A survey of band gaps in crystals of space group R3m that contain selenium

The table below lists the calculated band gaps of 13 crystals of space group R3m that contain selenium, obtained with HSE03 in VASP 6.6.1. The geometries were taken from an earlier relaxation carried out with PBE+D3(BJ). Unlike the other columns, the mean atomic mass comes from the formula alone rather than from the calculations.

```
crystal      mean atomic mass (u)  band gap (eV)
BiSbTe2Se                   133.0          0.147
AlSbTeSe2                    86.9          0.404
In2TeSe                     109.1          0.480
BiSbTeSe2                   123.3          0.592
Bi2Sb2Se3S3                  99.5          0.598
Ga2TeSe                      86.5          0.805
GaInSe2                      85.6          0.823
InSe                         96.9          0.891
ZnPbSe2                     107.6          0.906
MoSeS                        69.0          1.018
GaInSeS                      73.9          1.125
Al2TeSe                      65.1          1.435
Al2SeS                       41.2          1.798
```

Of all entries, Al2SeS shows the largest band gap, 1.798 eV, and BiSbTe2Se the smallest, 0.147 eV. There is a general trend for the mean atomic mass to be lower where the band gap is larger.

Still, there are departures from the trend, such as ZnPbSe2 and AlSbTeSe2. Here ZnPbSe2 has the larger band gap, at 0.906 eV against 0.404 eV, while its mean atomic mass is higher, at 107.6 u against 86.9 u. When a single element is replaced by the next heavier member of its group, the band gap decreases each time (Al2TeSe 1.435 eV, Ga2TeSe 0.805 eV, In2TeSe 0.480 eV).